For 14 crystals that contain cobalt, the maximum atomic spin moment and density of states near the Fermi level were computed with r2SCAN+rVV10, using VASP 6.6.1. The results are given in the table. Structural relaxation was done beforehand with PBE.

```
crystal         structure  max. spin moment of an atom (μB)  DOS within 0.2 eV of the Fermi level (states/eV per atom)
AlCoAg2           Heusler                              1.74                                                      1.308
CoIr                 R-3m                              2.10                                                      1.138
Co3Ni3Pd2              Pm                              2.08                                                      1.000
HfCoSi       half-Heusler                              0.69                                                      0.860
Co2NiRh              Pmm2                              2.03                                                      0.758
AlCo                 R-3m                              1.79                                                      0.615
FeCoNiPt             Pmmm                              3.18                                                      0.497
Ba2CoMoO6           Fm-3m                              2.71                                                      0.476
TaCo2Cu            P4/mmm                              0.79                                                      0.460
Co3RuSi3Ge             R3                              0.55                                                      0.438
Fe4Co              I4/mmm                              2.83                                                      0.429
Hf2CoNi3Si4          C222                              1.00                                                      0.411
Mn2CoSn             F-43m                              3.80                                                      0.321
Al5CoNi3Ru           Amm2                              1.11                                                      0.309
```

We see no clear trend connecting the density of states near the Fermi level to the maximum atomic spin moment here. The density of states near the Fermi level ranges from 0.309 states/eV per atom for Al5CoNi3Ru to 1.308 states/eV per atom for AlCoAg2.